## Values of volume per atom, density and band gap across crystals with the fluorite structure

We ran vdW-DF-C09 calculations in SIESTA on 6 crystals with the fluorite structure and collected their volume per atom, density and band gap in the table below.

```
crystal  volume per atom (Å³)  density (g/cm³)  band gap (eV)
CaSi2                    23.7            2.251            0.0
PtSi2                    16.4            8.484            0.0
CaH2                     13.0            1.796            0.0
ZrO2                     10.9            6.253            3.3
HfO2                     10.7           10.901            3.7
TiO2                      9.2            4.831            1.1
```

Look at TiO2 1.1 eV, ZrO2 3.3 eV, HfO2 3.7 eV. One element is swapped for the next one down its group each time, and the band gap increases at every step. On the whole, the volume per atom goes down as the band gap goes up. Expect some exceptions.

For ZrO2 and TiO2 the rule breaks down. The band gap is 3.3 eV for ZrO2 and 1.1 eV for TiO2, while the volume per atom is 10.9 Å³ for ZrO2 and 9.2 Å³ for TiO2, so the volume per atom of ZrO2 is larger. Split the table in two: the 3 crystals that contain oxygen average 2.7 eV in band gap, and the rest average 0.0 eV.